## Formation energy, density of states near the Fermi level and mean nearest-neighbour distance of crystals that contain selenium

The table lists formation energy, density of states near the Fermi level and mean nearest-neighbour distance for 9 crystals that contain selenium, calculated with PBE+D3(BJ) in GPAW. Unlike the other columns, mean atomic mass follows directly from the formula.

```
crystal      structure  formation energy (eV/atom)  DOS within 0.2 eV of the Fermi level (states/eV per atom)  mean atomic mass (u)  mean nearest-neighbour distance (Å)
In3SbTe3Se3         Pm                       −0.31                                                       0.18                108.59                                 2.80
GaIn2Se4          P3m1                       −0.44                                                       0.45                 87.89                                 2.58
VAlTe2Se2           Pm                       −0.45                                                       0.52                 81.84                                 2.55
NbSn2Se6          C2/m                       −0.47                                                       0.26                 89.35                                 2.64
ZrSn2Te3Se3       P3m1                       −0.51                                                       0.32                105.37                                 2.79
TaGaSe4           P2/m                       −0.55                                                       0.30                 94.43                                 2.56
NbSnSe2S2           Cm                       −0.66                                                       0.40                 72.28                                 2.53
ZrV2Se5S          P3m1                       −0.92                                                       0.43                 68.89                                 2.52
Ti2Se3S             Cm                       −1.20                                                       0.26                 60.78                                 2.47
```

Crystals with a higher mean atomic mass mostly have a larger mean nearest-neighbour distance as well. TaGaSe4 and GaIn2Se4 go against this: TaGaSe4 has the higher mean atomic mass (94.43 u against 87.89 u), yet its mean nearest-neighbour distance is smaller, 2.56 Å against 2.58 Å. The mean nearest-neighbour distance is largest for In3SbTe3Se3 at 2.80 Å and smallest for Ti2Se3S at 2.47 Å.